Indium-doped crystals: change in volume per atom, substitution energy, maximum gap near the Fermi level and distance to the site's neighbours

The entries in the table are the change in volume per atom, substitution energy, maximum gap near the Fermi level and distance to the site's neighbours of 7 indium-doped crystals, computed with r2SCAN in VASP.

| crystal | crystal structure | defect | change in volume (%) | substitution energy (eV) | max. gap near the Fermi level (eV) | mean distance to neighbours (Å) |
|---|---|---|---|---|---|---|
| Mg3ZnGe2O8 | R-3m | In-doped, cell of 28 atoms | 3.74 | 2.762 | 2.6 | 2.0281 |
| Zn3Si2GeN6 | P31m | In-doped, cell of 36 atoms | 2.69 | 2.450 | 0.6 | 2.1431 |
| Ba2TiSnO6 | Fm-3m | In-doped, cell of 40 atoms | 1.18 | 2.039 | 3.4 | 2.1575 |
| Si3Ge | Pmc2_1 | In-doped, cell of 32 atoms | 1.43 | 1.169 | 0.2 | 2.5424 |
| Al5As4P | R3m | In-doped, cell of 30 atoms | 1.44 | 0.619 | 1.7 | 2.5996 |
| CdAs2 | I4_122 | In-doped, cell of 24 atoms | 1.23 | 0.360 | 0.3 | 2.7799 |
| Cd4TeSe3 | P3m1 | In-doped, cell of 32 atoms | 1.11 | 0.881 | 0.7 | 2.7859 |

The change in volume per atom ranges from 1.11 % for In-doped Cd4TeSe3 to 3.74 % for In-doped Mg3ZnGe2O8. As a rule, though not always, a crystal with a larger change in volume per atom has a smaller distance to the site's neighbours. In-doped Al5As4P and In-doped Ba2TiSnO6 go against this trend. In-doped Al5As4P has the larger change in volume per atom of the two (1.44 % against 1.18 %), yet its distance to the site's neighbours, 2.5996 Å, is larger than that of In-doped Ba2TiSnO6, 2.1575 Å. All defects are taken to be neutral. Their energies are given for atoms exchanged with the pure elements.